## Table of maximum lasting d-shell moment and maximum instantaneous d-shell moment for crystals of space group Cmcm

Listed below are 7 crystals of space group Cmcm with their maximum lasting d-shell moment and maximum instantaneous d-shell moment. These are calculated values, obtained with PBEsol+DMFT in w2dynamics 1.1.5 on the bands of Quantum ESPRESSO 7.5. Before these calculations, the structures were relaxed with HSE06. The DMFT results are for the paramagnetic state at 600 K. The column for mean atomic mass requires no calculation, since it follows from the formula.

| crystal | max. lasting moment of a d shell (μB) | max. instantaneous moment of a d shell (μB) | mean atomic mass (u) |
|---|---|---|---|
| MgTi2O5 | 0.03 | 1.2 | 25 |
| MgVO3 | 1.01 | 1.6 | 25 |
| NiPbO2 | 1.78 | 1.9 | 74 |
| CaNiO2 | 1.79 | 1.9 | 33 |
| SrNiO2 | 1.79 | 1.9 | 45 |
| BaNiO2 | 1.79 | 1.9 | 57 |
| NiMoO4 | 1.85 | 1.9 | 36 |

Of the crystals in the table, NiMoO4 has the largest maximum lasting d-shell moment, at 1.85 μB, and MgTi2O5 has the smallest maximum lasting d-shell moment, at 0.03 μB. There is a general tendency for the maximum lasting d-shell moment to be larger where the maximum instantaneous d-shell moment is larger.